We consider 14 crystals of space group C2/m that contain iridium. Their density of states near the Fermi level and formation energy were calculated with VASP at the PBEsol level and are listed below. The mean atomic mass is not a result of the calculations. It follows directly from the chemical formula.

```
crystal	DOS within 0.2 eV of the Fermi level (states/eV per atom)	mean atomic mass (u)	formation energy (eV/atom)
CuIr	1.28	127.9	0.483
Pd2RhIr	1.47	127.0	0.092
Cu5Ir	0.57	85.0	0.065
Co3NiIr2	1.33	103.3	0.047
Co5NiIr2	1.27	92.2	0.041
CoIr	1.28	125.6	0.022
RhIr3	0.97	169.9	-0.017
IrGe	0.36	132.4	-0.231
Al4Cu5Ir	0.36	61.8	-0.236
Ta2Co3IrRu2	0.98	116.6	-0.269
AlCdIr4B4	0.24	95.2	-0.287
AlInIr4B4	0.16	95.4	-0.311
ZnAlIr4B4	0.21	90.4	-0.388
Al3Ir	0.31	68.3	-0.474
```

On the whole, the crystals with the higher density of states near the Fermi level are also those with the higher formation energy. Compare CoIr with Cu5Ir. The density of states near the Fermi level is higher for CoIr (1.28 states/eV per atom, against 0.57 states/eV per atom), while the formation energy of CoIr is lower (0.022 eV/atom, against 0.065 eV/atom).